Calculated volume per atom and density for crystals of four elements

For 13 crystals of four elements, the volume per atom and density given here come from PBEsol calculations run in the unnamed code.

| crystal | volume per atom (Å³) | density (g/cm³) |
|---|---|---|
| Mg2CdWTe6 (Imm2) | 36.454 | 5.1 |
| Cs2YAgBr6 (Fm-3m) | 34.128 | 4.6 |
| InGeSbTe4 (I-4m2) | 30.081 | 6.5 |
| Ga6SbAs2P3 (Cm) | 22.210 | 4.9 |
| ScZrAgHg5 (Amm2) | 20.134 | 12.9 |
| LiZr4CuS8 (F-43m) | 19.906 | 4.1 |
| Li2Mg2BiAs (P2_1/m) | 19.885 | 4.8 |
| ZnBe2Cd3S6 (P1) | 19.739 | 4.3 |
| PaBa2YO6 (Fm-3m) | 16.702 | 6.9 |
| NiCuAgSn (R3m) | 14.848 | 9.8 |
| Nb2V2SiGe (P4mm) | 14.713 | 7.3 |
| TiGe3N4O2 (P1) | 14.635 | 4.0 |
| V2GeO4F2 (Pnma) | 11.212 | 4.6 |

The volume per atom of Mg2CdWTe6, 36.454 Å³, is the largest volume per atom listed, while that of V2GeO4F2, 11.212 Å³, is the smallest volume per atom. In this set, volumes per atom and densities vary without any clear connection.

Density is the mean atomic mass divided by the volume per atom. With the mass in u and the volume in Å³, multiplying by 1.6605 gives g/cm³. Similar volumes per atom (20.134 Å³ for ScZrAgHg5, 19.906 Å³ for LiZr4CuS8) come here with clearly different densities, 12.9 g/cm³ and 4.1 g/cm³.